Crystals of space group C2/m that contain sulfur and their mean nearest-neighbour distances

This table holds the mean nearest-neighbour distances of 16 crystals of space group C2/m that contain sulfur. The numbers come from MACE-MPA-0+D3(BJ) calculations run in MACE 0.3.16. The column with mean atomic mass is not a result of the calculations. It follows directly from the formula.

```
crystal,mean nearest-neighbour distance (Å),mean atomic mass (u)
Bi4Te4SeS,3.03,145.74
W2Se3S,2.48,106.11
HfSeS,2.57,96.51
PbSbS2Br,2.73,94.60
Hg3Bi2S2Cl8,2.60,91.16
SnSeS,2.63,76.58
CdSbS2Br,2.61,75.64
PtSnS4,2.44,73.67
Sn2SeS3,2.59,68.76
Ga2Se2S3,2.38,56.22
TiSn2S6,2.50,53.07
As2S3,2.39,49.20
NbS2Cl2,2.33,45.59
Mg2ZnCdS4,2.57,44.33
Ga2S5,2.27,42.82
ZrTi3S2O6,2.02,32.91
```

Crystals with a higher mean atomic mass tend to have a larger mean nearest-neighbour distance as well. The trend is not strict. For W2Se3S the mean atomic mass is 106.11 u, for CdSbS2Br it is 75.64 u. So W2Se3S has the higher mean atomic mass. But the mean nearest-neighbour distance of W2Se3S (2.48 Å) is smaller than that of CdSbS2Br (2.61 Å). Bi4Te4SeS has the largest mean nearest-neighbour distance in the table, with 3.03 Å. ZrTi3S2O6 has the smallest mean nearest-neighbour distance, with 2.02 Å.